**Calculated volume per atom, density and band gap for crystals that contain hafnium**

Collected here are 8 crystals that contain hafnium together with their volume per atom, density and band gap, as calculated in the unnamed code with r2SCAN+D3(BJ)-ATM.

```
crystal    structure  volume per atom (Å³)  density (g/cm³)  band gap (eV)
MgHfSi2O7         C2                 11.36              4.9           5.55
HfO2          Pca2_1                 11.07             10.5           4.96
Sr2HfSnO6      Fm-3m                 13.58              7.0           4.93
ZrHfO4          Pmmn                 11.13              8.3           4.78
HfSnO4          Pmma                 20.25              4.9           3.57
HfTiGe2O8        I-4                  9.84              7.0           3.04
HfSnS4          P2/m                 23.10              5.1           0.37
HfTiSi3Ge         C2                 15.29              6.9           0.00
```

Crystals with a higher density tend to have a smaller volume per atom. One exception is HfTiSi3Ge, which has a higher density than MgHfSi2O7 (6.9 g/cm³ against 4.9 g/cm³) but a larger volume per atom (15.29 Å³ against 11.36 Å³). Comparing HfTiSi3Ge with MgHfSi2O7, the larger volume per atom of HfTiSi3Ge would by itself lower its density, but its atoms are heavier on average, at 63.87 u against 33.72 u. As density is the mean atomic mass over the volume per atom, this difference in mass is what makes HfTiSi3Ge the denser of the two.